# Calculated mean nearest-neighbour distance and surface energy of films that contain gallium

We calculated the mean nearest-neighbour distance and surface energy of 17 films that contain gallium with PET-OMAD-S in UPET. The results are collected in the table.

```
crystal             crystal structure    film  mean nearest-neighbour distance (Å)  surface energy (J/m²)
Ga4CdBi4S(010)                    R3m   6.6 Å                               2.6216                  0.335
GaCuSe2(110)                    I-42d   5.9 Å                               2.3542                  0.354
AlGaIn2As4(010)                    Cm   4.2 Å                               2.4664                  0.527
Al3Ga2SbAs4(11-20)                R3m   4.1 Å                               2.4320                  0.573
Ga6Sb2AsP3(100)                    C2  12.3 Å                               2.4066                  0.594
Al2GaIn2As5(11-20)                R3m   8.4 Å                               2.4957                  0.594
SrGa4(100)                     I4/mmm   4.4 Å                               2.7435                  0.699
AlGa2SbP2(100)                  I-4m2   8.1 Å                               2.3914                  0.715
GaP(11-20)                   wurtzite   7.7 Å                               2.3198                  0.793
GaAu(001)                        Pnma  12.7 Å                               2.5911                  0.962
ScAl2GaN4(110)                   P4mm  10.7 Å                               2.0194                  1.049
GaCuO2(11-20)                P6_3/mmc   4.5 Å                               1.8320                  1.121
GaCu3(0001)                  P6_3/mmc   6.4 Å                               2.5498                  1.253
HfGa2(001)                   I4_1/amd  12.6 Å                               2.7674                  1.356
HfGaRh(10-10)                   P-62m  18.8 Å                               2.6166                  1.991
GaMoSi(0001)                   P3_212  13.2 Å                               2.5469                  2.174
ScGaN2(11-20)                    R-3m   7.7 Å                               2.0611                  2.308
```

The surface energy does not follow the mean nearest-neighbour distance in any clear way here. The mean nearest-neighbour distance hardly distinguishes GaCu3(0001) from GaMoSi(0001), at 2.5498 Å and 2.5469 Å. The surface energy, at 1.253 J/m² and 2.174 J/m², does.